A survey of crystals of two elements by calculated volume per atom and density

The table below collects the calculated volume per atom and density of 14 crystals of two elements, obtained with LDA in the unnamed code. Mean atomic masses are taken from the formula rather than from the calculations.

```
crystal	structure	volume per atom (Å³)	density (g/cm³)	mean atomic mass (u)
Ta3Sb	Pm-3n	17.58	15.7	166.2
Ta8N9	F-43m	10.30	14.9	92.6
TaN	P-62m	11.00	14.7	97.5
YHg	CsCl type	23.81	10.1	144.7
Pb2O	Pn-3m	25.14	9.5	143.5
MoGe2	I4/mmm	14.54	9.2	80.4
LaBi	rock salt	34.43	8.4	173.9
Bi2Te3	R-3m	32.69	8.1	160.2
Na2Pt	P6_3/mmc	19.18	7.0	80.4
HfSi	zinc blende	26.01	6.6	103.3
CuO	C2/c	10.27	6.4	39.8
GeSe	rock salt	21.00	6.0	75.8
CO2	P4_32_12	7.26	3.4	14.7
Mg2Ge	antifluorite	20.70	3.2	40.4
```

The volume per atom ranges from 7.26 Å³ for CO2 to 34.43 Å³ for LaBi. Crystals with a larger volume per atom mostly have a higher mean atomic mass as well. An exception appears with HfSi and Ta3Sb. Although HfSi has the larger volume per atom (26.01 Å³ against 17.58 Å³), its mean atomic mass of 103.3 u is lower than the 166.2 u of Ta3Sb. A further exception is found for GeSe and TaN. GeSe has the larger volume per atom (21.00 Å³ against 11.00 Å³), yet its mean atomic mass of 75.8 u is lower than the 97.5 u of TaN. The 3 crystals that contain tantalum have a mean volume per atom of 12.96 Å³, the others one of 21.37 Å³.